In the table, 11 crystals of space group P4/mmm are listed together with their volume per atom, elastic constant C44 and formation energy, obtained from PET-OMat-S calculations performed in UPET.

| crystal | volume per atom (Å³) | C44 (GPa) | formation energy (eV/atom) |
|---|---|---|---|
| In4CoPd | 21.23 | 19.8 | -0.154 |
| HgPd | 18.10 | 45.5 | -0.165 |
| Al4PdIr | 17.52 | 47.4 | -0.571 |
| IrRuSi4 | 15.55 | 53.5 | -0.401 |
| Mn2PdIr | 14.66 | 92.4 | -0.168 |
| TiCu2Au | 14.63 | 73.9 | -0.110 |
| ZrNiSi2 | 14.56 | 63.6 | -0.480 |
| Lu5Y2GaN8 | 13.44 | 124.3 | -1.610 |
| Mn5Co4Pt | 12.34 | 108.3 | -0.112 |
| CoNi6Pt | 11.46 | 123.4 | -0.029 |
| MnFe5Co2Ni2 | 11.36 | 102.3 | 0.035 |

The elastic constants C44 range from 19.8 GPa for In4CoPd to 124.3 GPa for Lu5Y2GaN8. When the crystals are compared in pairs, the one with the higher elastic constant C44 usually has the smaller volume per atom. A counterexample is Lu5Y2GaN8, whose elastic constant C44 (124.3 GPa) is higher than that of MnFe5Co2Ni2 (102.3 GPa) but whose volume per atom (13.44 Å³) is larger than the value for MnFe5Co2Ni2 (11.36 Å³).